Crystals that contain antimony: band gap and mean nearest-neighbour distance

The table below lists the band gap and mean nearest-neighbour distance of 8 crystals that contain antimony, all calculated with r2SCAN in the unnamed plane-wave code.

| crystal | structure | band gap (eV) | mean nearest-neighbour distance (Å) |
|---|---|---|---|
| Ca3Ag3SbP2 | P-62m | 0.000 | 2.8215 |
| LaZnSbS | P4/nmm | 0.000 | 2.7914 |
| Al2GaSb3 | P3m1 | 0.875 | 2.6652 |
| Si3GeSn2Sb8 | Pm | 0.000 | 2.6542 |
| Ag5SbS4 | Cmc2_1 | 1.011 | 2.4872 |
| LaSbO4 | Cmc2_1 | 2.996 | 2.0348 |
| NiSb2O6 | P-31m | 1.942 | 2.0080 |
| TaSbO5 | Pm | 2.074 | 1.9161 |

Of all entries, Ca3Ag3SbP2 has the largest mean nearest-neighbour distance at 2.8215 Å, and TaSbO5 has the smallest mean nearest-neighbour distance at 1.9161 Å. Crystals with a larger mean nearest-neighbour distance tend to have a smaller band gap, though there are exceptions. Counterexample: Al2GaSb3, mean nearest-neighbour distance 2.6652 Å, band gap 0.875 eV, against Si3GeSn2Sb8, mean nearest-neighbour distance 2.6542 Å, band gap 0.000 eV. The mean nearest-neighbour distance is larger for Al2GaSb3, the band gap larger.

Not every crystal here is necessarily makeable, and these calculations cannot settle that. Some exist only on paper.